# Calculated lattice parameter a and density of states near the Fermi level of crystals of space group P3m1 that contain carbon

For 8 crystals of space group P3m1 that contain carbon, lattice parameter a and density of states near the Fermi level were calculated with r2SCAN+SOC using the unnamed code. The results are given below.

```
crystal    a (Å)  DOS within 0.2 eV of the Fermi level (states/eV per atom)
ZrMo2CN2    3.11                                                      0.482
TiNb2SiC4   3.34                                                      0.448
TaSi2C3     3.16                                                      0.336
ZrHf2CN2    3.25                                                      0.258
TaMo2SiC4   3.37                                                      0.248
Ge2Pb3C     4.23                                                      0.192
Ge3Pb2C     4.06                                                      0.164
Ge3Sn2C     3.97                                                      0.082
```

A larger lattice parameter a mostly goes with a lower density of states near the Fermi level in this table. Compared with Ge3Sn2C, Ge2Pb3C has a larger lattice parameter a (4.23 Å against 3.97 Å) but a higher density of states near the Fermi level (0.192 states/eV per atom against 0.082 states/eV per atom), contrary to the tendency. Separating the 3 crystals that contain germanium from the others gives mean densities of states near the Fermi level of 0.146 states/eV per atom and 0.354 states/eV per atom, respectively.